Point defects in crystals that contain aluminium: defect formation energy, maximum gap near the Fermi level and outward shift of the neighbours

For 13 point defects in crystals that contain aluminium, we calculated the defect formation energy, maximum gap near the Fermi level and outward shift of the neighbours with PBEsol, using VASP, and collect the results here.

| crystal | crystal structure | defect | defect formation energy (eV) | max. gap near the Fermi level (eV) | mean outward shift of neighbours (Å) |
|---|---|---|---|---|---|
| Al2Ga3InN6 | Cm | Al vacancy (site 1 of 2), cell of 35 atoms | 9.131 | 1.27 | 0.30 |
| AlInO3 | R32 | Al vacancy, cell of 39 atoms | 11.905 | 2.40 | 0.23 |
| Al2CO | P-6m2 | Al vacancy (next to 3 C and 2 O), cell of 31 atoms | 5.875 | 0.88 | 0.10 |
| Sc3AlIn2N6 | Cm | N vacancy (next to 2 Al, 1 In and 3 Sc), cell of 35 atoms | 2.958 | 0.73 | 0.04 |
| ScAl2GaN4 | Pm | N vacancy (next to 3 Al and 1 Ga), cell of 31 atoms | 5.173 | 2.17 | 0.03 |
| GaAlP2 | P3m1 | P-on-Ga antisite, cell of 36 atoms | 2.482 | 0.45 | 0.03 |
| Al2GaN3 | Cmc2_1 | N-on-Ga antisite, cell of 24 atoms | 7.337 | 0.53 | 0.02 |
| MgAlGaO4 | Imma | O vacancy (next to 2 Al, 1 Ga and 1 Mg), cell of 27 atoms | 6.138 | 2.25 | −0.05 |
| AlGaIn2O6 | Cm | Ga-on-In antisite (site 1 of 2), cell of 30 atoms | −0.448 | 1.93 | −0.12 |
| AlIn3As2P2 | Pm | Al-on-In antisite (site 3 of 3), cell of 32 atoms | −0.543 | 0.54 | −0.14 |
| AlIn3O6 | R3 | Al-on-In antisite (site 1 of 3), cell of 40 atoms | −2.835 | 1.73 | −0.17 |
| Al2CdS4 | I-4 | S vacancy, cell of 34 atoms | 3.212 | 2.23 | −0.37 |
| AlInSbP | Pmm2 | Sb vacancy, cell of 31 atoms | 1.794 | 0.39 | −0.46 |

Looking across the table, outward shift of the neighbours and defect formation energy mostly move together, a larger outward shift of the neighbours usually meaning a higher defect formation energy. Compare the N vacancy in Sc3AlIn2N6 and the O vacancy in MgAlGaO4: the N vacancy in Sc3AlIn2N6 has the larger outward shift of the neighbours, 0.04 Å against −0.05 Å, yet its defect formation energy of 2.958 eV is lower than the 6.138 eV found for the O vacancy in MgAlGaO4. All defects are taken as neutral. Their energies refer to atoms exchanged with the pure elements.